Table of surface energy and work function: films that contain aluminium

Using GPAW at the r2SCAN level, I obtained the surface energy and work function of 10 films that contain aluminium, as listed below.

| crystal | crystal structure | film | surface energy (J/m²) | work function (eV) |
|---|---|---|---|---|
| AlP(10-10) | NiAs type | 15.5 Å | 1.165 | 5.959 |
| Al2RhIr(110) | P4/mmm | 10.5 Å | 1.983 | 5.034 |
| Al2CoNi(110) | P4/mmm | 4.0 Å | 2.137 | 4.814 |
| Al3CuPt(11-20) | P3m1 | 6.3 Å | 1.344 | 4.671 |
| Al3Ru2(110) | I4/mmm | 8.7 Å | 2.162 | 4.591 |
| NbAlRu2(110) | P4/mmm | 8.7 Å | 2.380 | 4.557 |
| Al3Cu(111) | Cu3Au type | 6.7 Å | 0.794 | 4.127 |
| Hf2Al3(100) | Fdd2 | 9.5 Å | 1.919 | 3.975 |
| AlWMo(100) | I4mm | 6.5 Å | 2.979 | 3.913 |
| SrAl2GaAs(11-20) | P3m1 | 6.4 Å | 0.693 | 3.762 |

Sorting the crystals by work function does not bring their surface energy into any recognisable order. The work function is largest for AlP(10-10), with 5.959 eV, and smallest for SrAl2GaAs(11-20), with 3.762 eV. The work function is nearly the same for Hf2Al3(100) and AlWMo(100) (3.975 eV and 3.913 eV), yet their surface energies differ clearly: 1.919 J/m² and 2.979 J/m².